7 point defects in crystals that contain hafnium, density of states near the Fermi level and change in volume per atom. All values calculated with PBE in VASP.

| crystal | crystal structure | defect | DOS within 0.4 eV of the Fermi level (states/eV per atom) | change in volume (%) |
|---|---|---|---|---|
| HfRh3 | Cu3Au type | Sc-doped, cell of 32 atoms | 0.94 | -0.1 |
| Hf3NbN4 | Pm-3m | 16.7% Zr | 0.39 | 0.5 |
| Zr3HfSi8 | C222 | 16.7% W | 0.30 | -2.8 |
| HfTiCN | P4/mmm | 25% Zr, +0.5% biaxial strain in the (001) plane | 0.29 | 0.2 |
| HfNbCN | P4/mmm | 25% P | 0.29 | 6.4 |
| ZrHf3N4 | I4/mmm | 12.5% C | 0.28 | 1.0 |
| Hf3TiC4 | Cmmm | 8.33% Nb | 0.17 | -0.7 |

Sorting by change in volume per atom gives no clear pattern in density of states near the Fermi level.